For each of 17 films that contain iridium, the table lists the mean nearest-neighbour distance and surface energy. These are computed values, obtained with PET-OMat-S as implemented in UPET.

| crystal | crystal structure | film | mean nearest-neighbour distance (Å) | surface energy (J/m²) |
|---|---|---|---|---|
| Co2Ir(001) | C2/c | 10.4 Å | 2.5273 | 2.1 |
| Al5Ni2IrRu2(110) | P4mm | 4.2 Å | 2.5162 | 2.0 |
| Ir5Ru(010) | C2/m | 12.1 Å | 2.6473 | 2.9 |
| Al4CuIr(100) | I422 | 12.2 Å | 2.5190 | 1.4 |
| Al2CuIr(110) | Cmme | 6.5 Å | 2.5296 | 1.5 |
| Ir3W(10-11) | P6_3/mmc | 16.1 Å | 2.6814 | 3.1 |
| IrSn4(001) | Ccce | 9.5 Å | 2.6802 | 0.7 |
| Al9Ir2(001) | P2_1/c | 8.7 Å | 2.4999 | 1.5 |
| NiIrSi2(010) | Pmc2_1 | 11.9 Å | 2.3220 | 2.6 |
| Na4IrO4(001) | I4/m | 4.8 Å | 2.0917 | 0.4 |
| CoIrGe2(100) | P2_1 | 4.7 Å | 2.4087 | 1.0 |
| Co3Ni2Ir(10-10) | P-3m1 | 6.6 Å | 2.4222 | 2.3 |
| Ti2NiIrGe2(100) | Pmn2_1 | 3.9 Å | 2.4532 | 1.7 |
| Co3Ir2(001) | Immm | 12.9 Å | 2.4690 | 2.6 |
| Co2NiIr(100) | P2_1/m | 10.3 Å | 2.4327 | 2.5 |
| NiPd2IrGe2(001) | P-4m2 | 12.9 Å | 2.4995 | 1.1 |
| Al4Cu5Ir(010) | C2/m | 8.0 Å | 2.4659 | 1.4 |

The largest mean nearest-neighbour distance in the table belongs to Ir3W(10-11), at 2.6814 Å. The smallest belongs to Na4IrO4(001), at 2.0917 Å. The mean nearest-neighbour distance does not follow the surface energy in any clear way here.